### Lattice parameter c, lattice parameter b and shear modulus in a set of crystals of space group P2_1 that contain silicon

For 7 crystals of space group P2_1 that contain silicon, the table gives the lattice parameter c, lattice parameter b and shear modulus. These values come from calculations with PBE, carried out in the unnamed code.

```
crystal  c (Å)   b (Å)  shear modulus (GPa)
TiSiN2O  5.688  5.0694                 47.2
ZrSiN2O  6.006  5.1155                 39.0
Ru2SiGe  4.825  4.8164                 90.1
SiGeN2O  5.428  5.0287                 74.7
CoIrSi2  4.623  4.6311                 83.1
HfSiN2O  5.968  5.1291                 42.5
NiRuSi2  4.605  4.6447                 95.0
```

If we compare the lattice parameter c with the shear modulus, the one generally rises as the other falls, though not in every case. Ru2SiGe does not fit this tendency: its lattice parameter c is larger than that of CoIrSi2 (4.825 Å against 4.623 Å), yet its shear modulus is higher (90.1 GPa against 83.1 GPa). With one element exchanged for its heavier group partner each time, the shear modulus changes without a consistent direction: TiSiN2O 47.2 GPa, ZrSiN2O 39.0 GPa, HfSiN2O 42.5 GPa.

Calculations of this kind do not show whether all of these crystals can be made, and some of them exist only on paper.